# Formation energy and elastic constant C11 for a set of crystals that contain sulfur

The table lists formation energy and elastic constant C11 for 10 crystals that contain sulfur, calculated with LDA in SIESTA.

| crystal | formation energy (eV/atom) | C11 (GPa) |
|---|---|---|
| Li3TaS4 (P-43m) | -1.2328 | 32.45 |
| Mg2SeS (P3m1) | -1.3944 | 78.93 |
| LiAlS2 (P3m1) | -1.2887 | 90.26 |
| MgHgS2 (R3m) | -0.9550 | 93.10 |
| Al2SeS (R3m) | -0.8891 | 108.33 |
| ReSeS (P-3m1) | -0.3925 | 153.45 |
| NbInS4 (R-3m) | -0.8509 | 165.42 |
| AlGaS3 (R32) | -1.0887 | 175.97 |
| PtSnS4 (P-3m1) | -0.6435 | 181.26 |
| PtS2 (P6_3mc) | -0.5386 | 198.87 |

The formation energy ranges from -1.3944 eV/atom for Mg2SeS to -0.3925 eV/atom for ReSeS. Crystals with a higher formation energy tend to have a higher elastic constant C11 as well. The tendency does not hold for Al2SeS compared with AlGaS3. With formation energy values of -0.8891 eV/atom and -1.0887 eV/atom, their elastic constants C11 are 108.33 GPa and 175.97 GPa, so the elastic constant C11 of Al2SeS is lower.